## Crystals of space group R-3m: calculated maximum zone-centre phonon frequency without LO shift, volume per atom and minimum optical phonon frequency

The values of maximum zone-centre phonon frequency without LO shift, volume per atom and minimum optical phonon frequency below were calculated, not measured. They cover 17 crystals of space group R-3m and were obtained with r2SCAN in the unnamed plane-wave code.

| crystal | max. phonon at Γ, no LO shift (cm⁻¹) | volume per atom (Å³) | min. optical phonon at Γ (cm⁻¹) |
|---|---|---|---|
| Cs4HfGeCl12 | 324.99 | 31.374 | 26 |
| KCd4P3 | 270.14 | 24.537 | 41 |
| ZrTaGe2 | 247.65 | 19.065 | 124 |
| Cs2O | 281.89 | 34.235 | 51 |
| B13C2 | 1574.64 | 7.418 | 390 |
| Sc4GaN5 | 683.11 | 10.970 | 99 |
| Ba2CuO2F | 640.94 | 21.518 | 49 |
| LaY4N5 | 555.13 | 15.408 | 52 |
| NaLuS2 | 290.06 | 21.595 | 123 |
| KYS2 | 274.09 | 25.884 | 107 |
| NiPdO2 | 625.97 | 10.564 | 146 |
| MgO | 710.98 | 9.370 | 59 |
| Sc3In2N5 | 641.60 | 11.874 | 86 |
| Hf2Ni3S2 | 349.77 | 14.580 | -58 |
| Sr3Ta2O8 | 902.01 | 15.726 | -102 |
| Si3Ge3N8 | 905.73 | 9.066 | 152 |
| HfSn3S8 | 337.12 | 23.658 | 40 |

On the whole, the maximum zone-centre phonon frequency without LO shift drops as the volume per atom rises. One exception involves Cs4HfGeCl12 and ZrTaGe2. Of the two, Cs4HfGeCl12 has the larger volume per atom, 31.374 Å³ to 19.065 Å³. Its maximum zone-centre phonon frequency without LO shift, at 324.99 cm⁻¹, is higher than the 247.65 cm⁻¹ of ZrTaGe2. The mean volume per atom is 11.829 Å³ among the 4 crystals that contain nitrogen. It is 19.963 Å³ among the others. The largest volume per atom belongs to Cs2O. The smallest belongs to B13C2.

Imaginary phonon frequencies appear in the table with a negative sign. Where they occur, the structure is not stable in its present form.